## A table of films that contain aluminium with their density of states near the Fermi level and maximum atomic spin moment

Calculations with HSE06 in the unnamed plane-wave code give the density of states near the Fermi level and maximum atomic spin moment for the 8 films that contain aluminium in the table below. The atomic positions and cell shapes come from an earlier relaxation with PBEsol.

\begin{tabular}{lrrrr}
\hline
crystal & crystal structure & film & DOS within 0.2 eV of the Fermi level (states/eV per atom) & max. spin moment of an atom (μB) \\
\hline
MnAlCo2(110) & Heusler & 8.0 Å & 0.231 & 3.91 \\
Al9Co8Ru2Ge(101) & – & 11 Å, Ge at the surface & 0.251 & 1.80 \\
Al3Fe4(001) & – & 10 Å, Al at the surface & 0.282 & 2.84 \\
AlNi3(311) & Cu3Au type & 5.3 Å & 0.283 & 0.91 \\
Al4Co3Ni2Ru3(100) & P2/m & 6.1 Å & 0.290 & 1.81 \\
Al3Co3Cu3Ir(11-20) & – & 8 Å, Co at the surface & 0.295 & 2.14 \\
MnAl(101) & P4/mmm & 6.4 Å & 0.341 & 3.91 \\
Mn5Zn2Al3Co10(110) & – & 10 Å, Zn at the surface & 0.370 & 3.84 \\
\hline
\end{tabular}

We find no clear connection between the maximum atomic spin moment and the density of states near the Fermi level of these crystals. Although MnAlCo2(110) and Mn5Zn2Al3Co10(110) are nearly equal in maximum atomic spin moment, at 3.91 μB and 3.84 μB, they differ clearly in density of states near the Fermi level, at 0.231 states/eV per atom and 0.370 states/eV per atom. Splitting the table in two, we find a mean maximum atomic spin moment of 3.89 μB for the 3 crystals that contain manganese and of 1.90 μB for the rest.